The band gaps given here for 10 crystals that contain oxygen were obtained by calculation, with SCAN as the method and GPAW as the code. These calculations start from structures relaxed in a preceding step with r2SCAN. While the other values are calculated, the mean atomic mass is simply obtained from the chemical formula.

\begin{tabular}{lrrr}
\hline
crystal & structure & mean atomic mass (u) & band gap (eV) \\
\hline
Ga6O & R-3m & 62.0 & 0.0 \\
SrRuO3 & I4/mcm & 47.3 & 0.0 \\
Ti2WSiO8 & Pm & 36.3 & 0.0 \\
Ca2ZnO3 & P-6m2 & 32.3 & 1.8 \\
B6O & R-3m & 11.6 & 2.1 \\
Hf2SiSnO8 & Imm2 & 52.6 & 3.2 \\
LaAgO2 & R-3m & 69.7 & 3.3 \\
LaYAl2O6 & P-3m1 & 37.8 & 4.1 \\
TaAlSiGeO8 & I-4m2 & 36.4 & 4.2 \\
SiO2 & P4\_12\_12 & 20.0 & 6.3 \\
\hline
\end{tabular}

Within this set of crystals, the band gap does not depend on the mean atomic mass in any evident manner. The crystals Ti2WSiO8 and TaAlSiGeO8 have nearly the same mean atomic mass (36.3 u and 36.4 u) but clearly different values of band gap, 0.0 eV and 4.2 eV respectively. It should be kept in mind that these results do not show whether the crystals can all be made, as some are purely theoretical.